Using CP2K at the PBE level, we computed the mean nearest-neighbour distance, density and density of states near the Fermi level of 15 crystals that contain titanium. The table collects these results. The column with the mean atomic mass comes straight from the formula, not from the calculations.

```
crystal     structure  mean nearest-neighbour distance (Å)  density (g/cm³)  mean atomic mass (u)  DOS within 0.2 eV of the Fermi level (states/eV per atom)
LiTiO3           P4mm                                1.925              2.9                  20.6                                                       0.52
TiFeO3            R-3                                1.933              4.8                  30.3                                                       0.43
SrTiNbSnO6      F-43m                                2.168              5.7                  44.3                                                       0.27
Ti2Nb3N5        P-6m2                                2.195              7.0                  44.4                                                       0.51
TiNb3WC5          R3m                                2.200              8.7                  57.0                                                       0.35
Ti2SiC           R-3m                                2.270              4.3                  34.0                                                       0.49
TiCoNiSi6        P3m1                                2.339              4.3                  37.1                                                       0.26
TiCo          WC type                                2.521              6.5                  53.4                                                       1.39
TiIrGe2        Pmn2_1                                2.539              9.7                  96.3                                                       0.63
TiNi3Ru3W        Pmm2                                2.617             11.2                  88.9                                                       0.96
HfTiSi2Ge2         C2                                2.649              7.3                  71.3                                                       0.35
TiGe2            Fddd                                2.649              6.5                  64.4                                                       0.37
TiNb2Ru3       P4/mmm                                2.705              9.6                  89.5                                                       0.98
TiWSnTe6           Cm                                2.801              6.8                 124.0                                                       0.49
TiTaAl2          Pmmm                                2.826              7.1                  70.7                                                       0.63
```

Crystals with a higher mean atomic mass mostly have a higher density as well, although this is a tendency rather than a strict rule. TiWSnTe6 and TiNb3WC5 go against this. The mean atomic mass is higher for TiWSnTe6 (124.0 u) than for TiNb3WC5 (57.0 u), whereas the density of TiWSnTe6, 6.8 g/cm³, is lower than that of TiNb3WC5, 8.7 g/cm³. Why is TiWSnTe6 less dense than TiNb3WC5 when its atoms are heavier? Density is the mean atomic mass divided by the volume per atom, and the volume per atom of TiWSnTe6, 30.244 Å³, is well above the 10.835 Å³ of TiNb3WC5. That is the full explanation. A second exception is TiGe2 compared with Ti2Nb3N5: the mean atomic mass of TiGe2 is higher (64.4 u against 44.4 u), yet its density is lower (6.5 g/cm³ against 7.0 g/cm³). Although TiGe2 has the heavier atoms, it is less dense than Ti2Nb3N5. This is entirely due to the volume per atom, which is 16.448 Å³ for TiGe2 and 10.524 Å³ for Ti2Nb3N5. Density is mean atomic mass over volume per atom, so the extra room more than offsets the extra mass. Averaged over the 3 crystals that contain oxygen, the density is 4.5 g/cm³. For the remaining crystals the average is 7.4 g/cm³.